Films that contain germanium compared by mean nearest-neighbour distance and work function

The table below gives the mean nearest-neighbour distance and work function of 11 films that contain germanium, calculated with PBEsol in the unnamed code.

| crystal | crystal structure | film | mean nearest-neighbour distance (Å) | work function (eV) |
|---|---|---|---|---|
| CoIrSiGe(001) | P2_1 | 14.1 Å | 2.3503 | 4.802 |
| NiPtSiGe(010) | Pmn2_1 | 10.8 Å | 2.3701 | 4.766 |
| NiPtGe2(010) | P2_1/c | 5.9 Å | 2.3723 | 4.774 |
| Ru2SiGe(100) | P2_1 | 9.5 Å | 2.4304 | 4.671 |
| GeSe2(110) | Pa-3 | 7.2 Å | 2.4326 | 4.807 |
| PdPtGe2(010) | – | 7 Å, Pd at the surface | 2.4643 | 4.663 |
| VGe2(11-20) | P6_222 | 6.3 Å | 2.5239 | 4.228 |
| Mg2Ge(311) | antifluorite | 5.8 Å | 2.5725 | 4.229 |
| Hf2SiGe3(100) | – | 8 Å, Si at the surface | 2.6008 | 4.570 |
| HfGe2(100) | – | 8 Å, Ge at the surface | 2.6242 | 4.580 |
| Th3LuSi2Ge2(010) | – | 12 Å, Lu at the surface | 2.8294 | 3.687 |

The largest work function in the table belongs to GeSe2(110), at 4.807 eV, and the smallest to Th3LuSi2Ge2(010), at 3.687 eV. As a rule, the crystals with a larger work function have a smaller mean nearest-neighbour distance, though the rule is not strict. A counterexample is GeSe2(110), which has a larger work function than NiPtSiGe(010) (4.807 eV against 4.766 eV) and still a mean nearest-neighbour distance that is larger (2.4326 Å against 2.3701 Å).